Calculated surface energy and band gap of films with (100) faces

Listed below are the surface energy and band gap of 7 films with (100) faces, as calculated with r2SCAN in VASP.

| crystal | crystal structure | film | surface energy (J/m²) | band gap (eV) |
|---|---|---|---|---|
| NiPdSiGe(100) | Pmn2_1 | 5.0 Å | 1.34 | 0.0 |
| GaIn2Te3(100) | C2/m | 12.8 Å | 0.21 | 0.0 |
| CrO2(100) | P4_2/mnm | 6.6 Å | 1.36 | 0.0 |
| NbVO4(100) | P-42_1m | 9.4 Å | 1.12 | 0.5 |
| Cs2S3(100) | Cmc2_1 | 7.6 Å | 0.19 | 2.1 |
| MgSb2O6(100) | P4_2/mnm | 9.5 Å | 1.51 | 2.3 |
| NaNO2(100) | Imm2 | 3.5 Å | 0.22 | 3.2 |

Of all entries, MgSb2O6(100) has the highest surface energy (1.51 J/m²) and Cs2S3(100) the lowest (0.19 J/m²). Sorting the entries by surface energy does not put them in any recognisable order of band gap.